# Table of density, minimum direct gap and volume per atom for crystals of three elements

Calculations with r2SCAN+D3(BJ)+SOC in the unnamed plane-wave code yield the density, minimum direct gap and volume per atom for 13 crystals of three elements. These values make up the table. The mean atomic mass is not a result of the calculations. It follows directly from the formula.

```
crystal           density (g/cm³)  minimum direct gap (eV)  volume per atom (Å³)  mean atomic mass (u)
Hf2Se3S (P3m1)              7.082                     1.38                24.460                104.33
Bi2SO2 (Pnnm)               8.993                     1.35                17.801                 96.40
InAlSb2 (Pmn2_1)            5.058                     0.69                31.628                 96.33
ScSiTe3 (P-31m)             4.965                     1.05                30.490                 91.17
Cd4Se3S (R3m)               5.427                     0.99                27.484                 89.83
Hf2SeS3 (Cm)                6.374                     1.11                23.106                 88.69
WMoS4 (P-3m1)               6.300                     1.38                17.925                 68.01
GaIn3P4 (Cm)                4.661                     1.15                23.962                 67.26
ScSiSe3 (P-31m)             4.244                     1.40                24.256                 61.99
AlInP2 (Pmn2_1)             3.734                     1.95                22.654                 50.94
Mg4Se3S (R3m)               3.047                     3.30                24.944                 45.77
InAlN2 (Pmn2_1)             5.588                     1.52                12.617                 42.45
ScSiS3 (P-31m)              2.649                     1.35                21.213                 33.84
```

At 8.993 g/cm³, the density of Bi2SO2 is the highest in the table. At the other end stands ScSiS3, with 2.649 g/cm³. Where the mean atomic mass is higher, the density is usually higher too. The tendency does not hold for GaIn3P4 and InAlN2. Although the mean atomic mass is higher for GaIn3P4, at 67.26 u compared with 42.45 u, its density of 4.661 g/cm³ is lower than the 5.588 g/cm³ of InAlN2. The atoms in GaIn3P4 are heavier than those in InAlN2. They also occupy more room, 23.962 Å³ per atom against 12.617 Å³. The volume difference is the larger effect, and it makes GaIn3P4 the less dense crystal. The density climbs steadily in the series ScSiS3 2.649 g/cm³, ScSiSe3 4.244 g/cm³, ScSiTe3 4.965 g/cm³, in which one element descends its group.